# Calculated net spin moments per atom of crystals that contain oxygen

For 18 crystals that contain oxygen, the table reports the net spin moments per atom as calculated with vdW-DF-C09 in SIESTA 5.4.2. The geometries rest on a prior relaxation with PBE, a different method from the one used for the values. The formula of each crystal fixes its mean atomic mass, so this column is not a calculated result.

| crystal | structure | net moment per atom (μB) | mean atomic mass (u) |
|---|---|---|---|
| V2In2S3O3 | C2 | 0.38 | 48 |
| MnHgPb2O4 | P4/mmm | 0.00 | 92 |
| FeRuO3 | R3m | 0.00 | 41 |
| MnCuPb2O4 | P4/mmm | 0.00 | 75 |
| NbRuO4 | Cmmm | 0.14 | 43 |
| LaFeO3 | R3m | 0.00 | 49 |
| MnZnPb2O4 | P4/mmm | 0.00 | 75 |
| VIr3O8 | Cmmm | 0.05 | 63 |
| LiNbFeO4 | Imma | 0.57 | 31 |
| BaFe2P2O8 | P-1 | 0.62 | 34 |
| Nb3VO8 | Cmmm | 0.26 | 38 |
| HfV2O6 | C222 | 0.22 | 42 |
| MnCdPb2O4 | P4/mmm | 0.00 | 81 |
| Zr2HfMoO8 | P-4m2 | 0.17 | 49 |
| Sr2RuO4 | I4/mmm | 0.00 | 49 |
| Ba2InReO6 | Fm-3m | 0.20 | 67 |
| NbVO4 | Cmmm | 0.31 | 35 |
| ZnCr2O4 | spinel | 0.86 | 33 |

A higher mean atomic mass generally goes along with a smaller net spin moment per atom in this table, although the trend is not strict. Against the trend, the net spin moment per atom of Ba2InReO6 is larger than that of FeRuO3, 0.20 μB against 0.00 μB, although its mean atomic mass is higher, 67 u against 41 u. The 4 crystals that contain lead have a mean net spin moment per atom of 0.00 μB, the others a mean of 0.27 μB.